Listed below are 13 crystals that contain silicon with their band gaps, as obtained from revPBE calculations in GPAW 26.7.0. These calculations were performed on structures that had already been relaxed at the PBEsol level. The mean atomic mass is not a calculated result but follows directly from the chemical formula.

```
crystal	structure	mean atomic mass (u)	band gap (eV)
SiSnPb	P3m1	118.0	0.000
SiGe4Sn3	P-43m	84.3	0.000
TaNi3Si3Ge	Pm	64.2	0.000
Co2Ni2SiGe	Pm	56.0	0.000
SiGe	zinc blende	50.4	0.598
Si5Ge3PbC3	P3m1	50.1	0.000
Co3NiSi8	Pmmm	38.3	0.000
SnSiO4	P321	35.1	2.396
Zr2SiGeO8	Pmmm	34.3	1.235
ZrSiO4	I4_1/amd	30.6	4.770
MgSiP2	I-42d	28.6	1.329
SiP2O7	P6_3/m	20.2	6.198
SiO2	P3_121	20.0	6.038
```

The average band gap differs between the 5 crystals that contain oxygen (4.127 eV) and the rest of the table (0.241 eV). For most crystals in the table, a higher mean atomic mass is accompanied by a smaller band gap. One deviation is found for SiGe and Co3NiSi8. The mean atomic mass is 50.4 u for SiGe and 38.3 u for Co3NiSi8, while the band gap is 0.598 eV and 0.000 eV, so the band gap of SiGe is larger despite its higher mean atomic mass.